Molybdenum-doped crystals: distance to the site's neighbours and substitution energy

Using UPET 0.3.1 and PET-OMAD-S, the distance to the site's neighbours and substitution energy were calculated for 16 molybdenum-doped crystals, as listed in the table below.

```
crystal   crystal structure                                                                defect  mean distance to neighbours (Å)  substitution energy (eV)
Nb                      bcc                                            Mo-doped, cell of 32 atoms                            2.778                     -0.25
TiTaAl6                Cmmm                                            Mo-doped, cell of 32 atoms                            2.791                      0.08
Nb3Sn                 Pm-3n                                            Mo-doped, cell of 32 atoms                            3.036                      0.21
Ti                      hcp  Mo-doped, +1.6% biaxial strain in the (0001) plane, cell of 36 atoms                            2.873                      0.49
TiTaSi4                F222                                            Mo-doped, cell of 36 atoms                            2.833                      0.50
Ta2Nb4C3                 Cm                                            Mo-doped, cell of 27 atoms                            2.151                      0.52
IrWO5                  Amm2                                            Mo-doped, cell of 28 atoms                            1.940                      0.56
TiTaCo6              P4/mmm                                            Mo-doped, cell of 32 atoms                            2.494                      0.66
Ti2Cu                I4/mmm                                            Mo-doped, cell of 27 atoms                            2.766                      0.66
Nb2AsP                   Cm                                            Mo-doped, cell of 24 atoms                            2.532                      0.80
WTeO6                   R-3    Mo-doped, +1% biaxial strain in the (0001) plane, cell of 32 atoms                            1.902                      1.01
Ti2GeC             P6_3/mmc                                            Mo-doped, cell of 32 atoms                            2.112                      1.09
Ga4CuRu                Pmmm                                            Mo-doped, cell of 24 atoms                            2.598                      1.34
ZrTa4C5                R-3m                                            Mo-doped, cell of 40 atoms                            2.260                      2.48
KNbO3                  Amm2                                            Mo-doped, cell of 30 atoms                            1.945                      2.69
ZrTi3N4               Pm-3m                                            Mo-doped, cell of 32 atoms                            2.124                      2.88
```

As a rule, the substitution energy goes down as the distance to the site's neighbours goes up, though not in every case. It does not hold for Mo-doped Ga4CuRu and Mo-doped IrWO5. Here the crystal with the larger distance to the site's neighbours, Mo-doped Ga4CuRu (2.598 Å against 1.940 Å), is also the one whose substitution energy is higher (1.34 eV against 0.56 eV). Mo-doped ZrTi3N4 and Mo-doped WTeO6 are a further exception. Mo-doped ZrTi3N4 has the larger distance to the site's neighbours (2.124 Å against 1.902 Å), yet its substitution energy is higher (2.88 eV against 1.01 eV). Averaged over the 3 crystals that contain oxygen, the distance to the site's neighbours is 1.929 Å. For the rest it is 2.565 Å. Each defect is neutral, and its energy is taken relative to the pure elements, with which atoms are exchanged.